# Density, Fermi velocity and density of states near the Fermi level across crystals that contain hafnium

The table lists density, Fermi velocity and density of states near the Fermi level for 6 crystals that contain hafnium, calculated with HISS in the unnamed plane-wave code.

| crystal | structure | density (g/cm³) | mean Fermi velocity (×10⁵ m/s) | DOS within 0.2 eV of the Fermi level (states/eV per atom) |
|---|---|---|---|---|
| HfAlNi2 | Heusler | 9.748 | 5.047 | 0.494 |
| HfS | NiAs type | 10.445 | 5.416 | 0.267 |
| Hf2TiN | Cmmm | 10.663 | 4.545 | 0.377 |
| ZrHf2N | Cmmm | 10.866 | 5.160 | 0.318 |
| Hf2NbN | Cmmm | 11.809 | 5.179 | 0.342 |
| HfTaCN | R3m | 14.204 | 9.256 | 0.232 |

A higher Fermi velocity generally goes with a lower density of states near the Fermi level, though not in every case. Compare HfAlNi2 and Hf2TiN: Fermi velocity is 5.047 ×10⁵ m/s and 4.545 ×10⁵ m/s, density of states near the Fermi level is 0.494 states/eV per atom and 0.377 states/eV per atom. So HfAlNi2 has the higher Fermi velocity but the higher density of states near the Fermi level. The highest Fermi velocity in the table belongs to HfTaCN (9.256 ×10⁵ m/s), the lowest to Hf2TiN (4.545 ×10⁵ m/s).